Calculations with PBEsol in VASP 6.6.1 provide the formation energy, density and volume per atom of 8 crystals of three elements, which are set out in the table below. It should be kept in mind that the mean atomic mass is determined by the formula and is not an outcome of the calculations.

| crystal | mean atomic mass (u) | formation energy (eV/atom) | density (g/cm³) | volume per atom (Å³) |
|---|---|---|---|---|
| Co2NiSi6 (Immm) | 38.3 | −0.57 | 5.06 | 12.585 |
| TaFe2W (Heusler) | 119.1 | 0.00 | 14.63 | 13.521 |
| Zn4SeS3 (Cmmm) | 54.6 | −0.50 | 5.50 | 16.473 |
| NiPtSi4 (R-3m) | 61.0 | −0.45 | 6.95 | 14.576 |
| TaW2B6 (R-3m) | 68.2 | −0.33 | 12.80 | 8.846 |
| BaLa2Cl8 (C2/m) | 63.5 | −2.49 | 4.04 | 26.138 |
| ZnSnAs2 (P-4m2) | 83.5 | −0.14 | 5.53 | 25.052 |
| FeCoB2 (Amm2) | 34.1 | −0.45 | 7.41 | 7.641 |

Within this set, TaFe2W has the highest formation energy, at 0.00 eV/atom, whereas BaLa2Cl8 has the lowest formation energy, at −2.49 eV/atom. The formation energy and the density broadly move together in this set, so that crystals with a higher formation energy mostly show a higher density as well. The comparison between ZnSnAs2 and FeCoB2 does not fit this picture. The formation energy of ZnSnAs2 is −0.14 eV/atom, higher than the −0.45 eV/atom of FeCoB2, but the density of ZnSnAs2 is lower, at 5.53 g/cm³ compared with 7.41 g/cm³.